Calculated mean nearest-neighbour distance and surface energy of films that contain germanium

Listed here are the mean nearest-neighbour distance and surface energy of 15 films that contain germanium, each value calculated with PET-MAD-S 1.6 in UPET.

\begin{tabular}{lrrrr}
\hline
crystal & crystal structure & film & mean nearest-neighbour distance (Å) & surface energy (J/m²) \\
\hline
Sc2Ge2Te3Se2(010) & Cm & 11.4 Å & 2.6860 & 0.16 \\
Ag2GeS3(100) & Cmc2\_1 & 17.5 Å & 2.3005 & 0.17 \\
Si2GeC(11-20) & P3m1 & 8.5 Å & 2.0007 & 0.43 \\
Li2CuGe(110) & F-43m & 4.2 Å & 2.4182 & 0.79 \\
Mg6SiGeSn(100) & Imm2 & 9.2 Å & 2.7203 & 0.82 \\
GeSn5C4(11-20) & R3m & 3.7 Å & 2.1149 & 0.95 \\
GeO2(0001) & P3\_221 & 7.7 Å & 1.7489 & 1.00 \\
HfPtGe2(100) & Pmn2\_1 & 3.8 Å & 2.5500 & 1.22 \\
Si2Ge2SnC(11-20) & P3m1 & 7.5 Å & 2.1599 & 1.26 \\
CaGeN2(110) & I-42d & 3.8 Å & 1.9004 & 1.41 \\
ZrGe2(001) & Cmcm & 5.7 Å & 2.6158 & 1.43 \\
TaGe2(0001) & P6\_222 & 4.5 Å & 2.6406 & 1.63 \\
SiGeO4(001) & P2\_1 & 21.4 Å & 1.6456 & 1.70 \\
TiNiGe(100) & Pnma & 9.3 Å & 2.3614 & 2.40 \\
W3Si5Ge(010) & Imm2 & 9.8 Å & 2.5644 & 2.97 \\
\hline
\end{tabular}

In this table the largest mean nearest-neighbour distance belongs to Mg6SiGeSn(100), with 2.7203 Å, and the smallest mean nearest-neighbour distance to SiGeO4(001), with 1.6456 Å. The mean nearest-neighbour distance and the surface energy do not appear to be related in any clear way here. A similar mean nearest-neighbour distance does not mean a similar surface energy here: HfPtGe2(100) (2.5500 Å) and W3Si5Ge(010) (2.5644 Å) have a surface energy of 1.22 J/m² and 2.97 J/m².